In this table you will find 16 crystals of four elements. I computed their formation energy and volume per atom with PBEsol, running GPAW 26.7.0. The mean atomic mass is taken from the formula, so it is not a calculated result like the rest of the table.

<table>
<tr><th>crystal</th><th>formation energy (eV/atom)</th><th>mean atomic mass (u)</th><th>volume per atom (Å³)</th></tr>
<tr><td>Na2TaNbO6 (P4/mmm)</td><td>−2.608</td><td>41.58</td><td>12.3</td></tr>
<tr><td>CaMnCoP2 (I-4m2)</td><td>−0.927</td><td>43.18</td><td>14.1</td></tr>
<tr><td>NaLiTa2O6 (P4/mmm)</td><td>−2.625</td><td>48.78</td><td>12.3</td></tr>
<tr><td>CaTaNb2O6 (Amm2)</td><td>−2.378</td><td>50.28</td><td>12.4</td></tr>
<tr><td>RbMgHBr2 (Pmmm)</td><td>−1.249</td><td>54.12</td><td>23.9</td></tr>
<tr><td>TaNb3VN5 (Cm)</td><td>−1.322</td><td>58.06</td><td>10.2</td></tr>
<tr><td>HfV3Si4Ge4 (C222)</td><td>−0.381</td><td>61.18</td><td>14.3</td></tr>
<tr><td>Zr4SeC2S (P-3m1)</td><td>−1.427</td><td>62.49</td><td>15.4</td></tr>
<tr><td>Y6AlGaC2 (Fm-3m)</td><td>−0.493</td><td>65.42</td><td>22.4</td></tr>
<tr><td>Al2In2Se5S (C2)</td><td>−0.657</td><td>71.05</td><td>22.2</td></tr>
<tr><td>GaInSeS (Pm)</td><td>−0.515</td><td>73.89</td><td>22.3</td></tr>
<tr><td>Zr2Ru3MoSi3 (Amm2)</td><td>−0.788</td><td>73.98</td><td>15.0</td></tr>
<tr><td>Zr3Al3Ag2Pd (P-62m)</td><td>−0.482</td><td>75.20</td><td>17.9</td></tr>
<tr><td>Cs4Si2AsP3 (Cm)</td><td>−0.514</td><td>75.57</td><td>32.8</td></tr>
<tr><td>CdPbTeS (R3m)</td><td>−0.392</td><td>119.82</td><td>26.0</td></tr>
<tr><td>SnPb5Se3S3 (Cm)</td><td>−0.523</td><td>123.98</td><td>26.6</td></tr>
</table>

The volume per atom ranges from 10.2 Å³ for TaNb3VN5 up to 32.8 Å³ for Cs4Si2AsP3. If I compare two crystals from the table, the one with the larger volume per atom more often than not has the higher mean atomic mass. I would point to RbMgHBr2 and Zr2Ru3MoSi3 as a case that goes against this. Although RbMgHBr2 has the larger volume per atom (23.9 Å³, compared with 15.0 Å³), its mean atomic mass (54.12 u) is lower than that of Zr2Ru3MoSi3 (73.98 u). Among the 4 crystals that contain tantalum, the volume per atom averages 11.8 Å³. Among the others it averages 21.1 Å³.